For 21 hafnium vacancies, the defect formation energy, maximum shift of a host atom and outward shift of the neighbours shown below come from calculations with PBE+D3(BJ), run in VASP.

<table>
<tr><th>crystal</th><th>crystal structure</th><th>defect</th><th>defect formation energy (eV)</th><th>max. shift of a host atom (Å)</th><th>mean outward shift of neighbours (Å)</th></tr>
<tr><td>HfNbS4</td><td>P-3m1</td><td>Hf vacancy, cell of 23 atoms</td><td>8.5</td><td>0.02</td><td>−0.01</td></tr>
<tr><td>ZrHf3Se8</td><td>P2/m</td><td>Hf vacancy (site 1 of 3), cell of 23 atoms</td><td>7.1</td><td>0.12</td><td>−0.06</td></tr>
<tr><td>HfTeSe</td><td>P3m1</td><td>Hf vacancy (next to 6 Se), cell of 35 atoms</td><td>6.6</td><td>0.14</td><td>−0.01</td></tr>
<tr><td>HfSnSe3S</td><td>P3m1</td><td>Hf vacancy, cell of 23 atoms</td><td>7.0</td><td>0.14</td><td>−0.08</td></tr>
<tr><td>HfNCl</td><td>R-3m</td><td>Hf vacancy, cell of 23 atoms</td><td>12.2</td><td>0.15</td><td>0.12</td></tr>
<tr><td>Hf2Te3Se</td><td>P3m1</td><td>Hf vacancy (next to 6 Te), cell of 23 atoms</td><td>3.6</td><td>0.15</td><td>−0.13</td></tr>
<tr><td>HfSeS</td><td>P2/m</td><td>Hf vacancy (next to 2 S and 4 Se), cell of 23 atoms</td><td>7.8</td><td>0.18</td><td>−0.06</td></tr>
<tr><td>HfPtSnSe6</td><td>P3m1</td><td>Hf vacancy, cell of 35 atoms</td><td>6.3</td><td>0.20</td><td>0.00</td></tr>
<tr><td>Hf3NbS8</td><td>P2/m</td><td>Hf vacancy (site 1 of 3), cell of 23 atoms</td><td>8.8</td><td>0.21</td><td>0.00</td></tr>
<tr><td>HfPtSe3S</td><td>Pm</td><td>Hf vacancy, cell of 23 atoms</td><td>6.7</td><td>0.30</td><td>−0.13</td></tr>
<tr><td>ZrHfTe2S2</td><td>Pm</td><td>Hf vacancy (site 2 of 2), cell of 23 atoms</td><td>4.7</td><td>0.40</td><td>−0.06</td></tr>
<tr><td>HfPtS4</td><td>C2/m</td><td>Hf vacancy, cell of 35 atoms</td><td>6.8</td><td>0.78</td><td>−0.39</td></tr>
<tr><td>ZrHfSe4</td><td>P-3m1</td><td>Hf vacancy, +1.5% biaxial strain in the (0001) plane, cell of 23 atoms</td><td>5.9</td><td>0.82</td><td>0.00</td></tr>
<tr><td>HfS2</td><td>CdI2 type</td><td>Hf vacancy, cell of 26 atoms</td><td>2.2</td><td>0.84</td><td>−0.04</td></tr>
<tr><td>Hf4Te3Se3S2</td><td>P3m1</td><td>Hf vacancy (site 4 of 4), cell of 35 atoms</td><td>4.7</td><td>0.86</td><td>0.07</td></tr>
<tr><td>ZrHfSeS3</td><td>P3m1</td><td>Hf vacancy (next to 6 S), cell of 35 atoms</td><td>7.3</td><td>0.94</td><td>−0.25</td></tr>
<tr><td>HfSe2</td><td>CdI2 type</td><td>Hf vacancy, −0.5% biaxial strain in the (0001) plane, cell of 26 atoms</td><td>2.1</td><td>1.04</td><td>0.01</td></tr>
<tr><td>HfSnSe2S2</td><td>P3m1</td><td>Hf vacancy, −3.6% biaxial strain in the (0001) plane, cell of 23 atoms</td><td>6.4</td><td>1.04</td><td>0.15</td></tr>
<tr><td>ZrHfS4</td><td>P-3m1</td><td>Hf vacancy, +1.5% biaxial strain in the (0001) plane, cell of 23 atoms</td><td>7.3</td><td>1.73</td><td>−0.27</td></tr>
<tr><td>HfTaSe4</td><td>P-6m2</td><td>Hf vacancy, cell of 23 atoms</td><td>4.8</td><td>1.83</td><td>0.12</td></tr>
<tr><td>Hf2TeSe3</td><td>P2_1/m</td><td>Hf vacancy (next to 6 Se), cell of 23 atoms</td><td>6.1</td><td>1.86</td><td>−0.28</td></tr>
</table>

As for defect formation energy and outward shift of the neighbours, the table gives no sign that one tracks the other. Split the table in two. The 3 crystals that contain platinum average −0.17 Å in outward shift of the neighbours, the remainder −0.04 Å. Each defect is neutral, and its energy assumes that atoms are exchanged with the pure elements.